Crystals of space group P6_3/mmc: volume per atom and Poisson's ratio

This table holds volume per atom and Poisson's ratio for 10 crystals of space group P6_3/mmc. The values come from PBEsol calculations run in GPAW.

```json
[
  {"crystal": "BaLiBi", "volume per atom (Å³)": 32.4, "Poisson's ratio": 0.1921},
  {"crystal": "KLiS", "volume per atom (Å³)": 22.2, "Poisson's ratio": 0.2118},
  {"crystal": "Ta2Al3Ni", "volume per atom (Å³)": 14.5, "Poisson's ratio": 0.2188},
  {"crystal": "RbLiS", "volume per atom (Å³)": 24.6, "Poisson's ratio": 0.2200},
  {"crystal": "NaLiS", "volume per atom (Å³)": 17.5, "Poisson's ratio": 0.2220},
  {"crystal": "CsLiS", "volume per atom (Å³)": 27.0, "Poisson's ratio": 0.2310},
  {"crystal": "TaBeSi", "volume per atom (Å³)": 12.7, "Poisson's ratio": 0.2336},
  {"crystal": "Ti2AlB", "volume per atom (Å³)": 14.8, "Poisson's ratio": 0.2357},
  {"crystal": "RbBiTe2", "volume per atom (Å³)": 37.6, "Poisson's ratio": 0.2737},
  {"crystal": "Pd", "volume per atom (Å³)": 14.6, "Poisson's ratio": 0.3901}
]
```

Sorting the crystals by volume per atom leaves the Poisson's ratios without a clear trend. The 5 crystals that contain lithium have a mean Poisson's ratio of 0.2154. The others average 0.2704.

For the Poisson's ratio, the two ends of the table are BaLiBi at 0.1921 and Pd at 0.3901. Replacing one element by its heavier group neighbours, as in NaLiS 0.2220, KLiS 0.2118, RbLiS 0.2200, CsLiS 0.2310, moves the Poisson's ratio in both directions.